## Results for bismuth-doped crystals that contain selenium: substitution energy and distance to the site's neighbours

The table lists the substitution energy and distance to the site's neighbours of 18 bismuth-doped crystals that contain selenium, calculated with rev-vdW-DF2 in VASP 6.6.1.

| crystal | crystal structure | defect | substitution energy (eV) | mean distance to neighbours (Å) |
|---|---|---|---|---|
| Mo2Te2SeS | P3m1 | Bi-doped, cell of 24 atoms | 3.6 | 3.11 |
| NbSe2 | P-6m2 | Bi-doped, cell of 36 atoms | 1.8 | 3.09 |
| SnSe2 | CdI2 type | Bi-doped, cell of 27 atoms | 1.3 | 3.07 |
| ZrHfTeSe3 | P3m1 | Bi-doped, cell of 24 atoms | 1.4 | 3.07 |
| TaTeSe | P-6m2 | Bi-doped, cell of 24 atoms | 2.1 | 3.07 |
| NbW3SeS7 | P3m1 | Bi-doped, cell of 48 atoms | 1.0 | 3.04 |
| TaWSeS3 | P3m1 | Bi-doped, cell of 36 atoms | 2.3 | 2.96 |
| TaWTe2Se2 | P3m1 | Bi-doped, +2% biaxial strain in the (0001) plane, cell of 24 atoms | 2.2 | 2.93 |
| W4SeS7 | P3m1 | Bi-doped, cell of 36 atoms | 3.0 | 2.91 |
| WMoTe2Se2 | P3m1 | Bi-doped, cell of 36 atoms | 1.5 | 2.90 |
| TiMo3Te5Se3 | P3m1 | Bi-doped, cell of 36 atoms | 1.7 | 2.90 |
| Hf2Se3S | P3m1 | Bi-doped, cell of 24 atoms | 4.2 | 2.83 |
| HfTiSe4 | P-3m1 | Bi-doped, cell of 24 atoms | 4.4 | 2.82 |
| NbMoSe4 | P-6m2 | Bi-doped, cell of 24 atoms | 4.2 | 2.80 |
| MoSe2 | P6_3/mmc | Bi-doped, cell of 24 atoms | 5.1 | 2.78 |
| SnSeS | P3m1 | Bi-doped, cell of 24 atoms | 1.0 | 2.76 |
| Pt5Se7S3 | P3m1 | Bi-doped, cell of 45 atoms | 0.5 | 2.73 |
| Ga2TeSe | R3m | Bi-doped, −1.2% biaxial strain in the (0001) plane, cell of 28 atoms | 1.6 | 2.71 |

From these values, no systematic dependence of the substitution energy on the distance to the site's neighbours can be identified. Defects are modelled as neutral. The atoms added or removed are exchanged with the pure elements in the energies given.